Comparing crystals of space group Im-3m by Debye temperature and shear modulus

Using PBE in VASP, we calculated the Debye temperature and shear modulus of 11 crystals of space group Im-3m, and the results are collected in the table below.

| crystal | elastic Debye temperature (K) | shear modulus (GPa) |
|---|---|---|
| Al4Co3Ru | 619.3 | 122.86 |
| Al4Co3Rh | 578.1 | 106.94 |
| Al4CoRu3 | 529.7 | 105.63 |
| Ba4TiSn3O12 | 505.0 | 91.86 |
| Al4RhIr3 | 408.2 | 103.03 |
| AlRu4Ge3 | 394.2 | 78.23 |
| Sc4AlRu3 | 391.4 | 56.77 |
| Ta7Nb | 248.3 | 58.76 |
| Mg3ScAg4 | 248.2 | 23.47 |
| Li4MgHg3 | 188.3 | 16.57 |
| CsK3Br4 | 148.6 | 7.18 |

On the whole, crystals with a higher shear modulus also have a higher Debye temperature, though the rule is not strict. The comparison of Al4RhIr3 with Ba4TiSn3O12 goes against the trend. With 103.03 GPa to 91.86 GPa, Al4RhIr3 has the higher shear modulus, but with 408.2 K to 505.0 K, its Debye temperature is the lower of the two.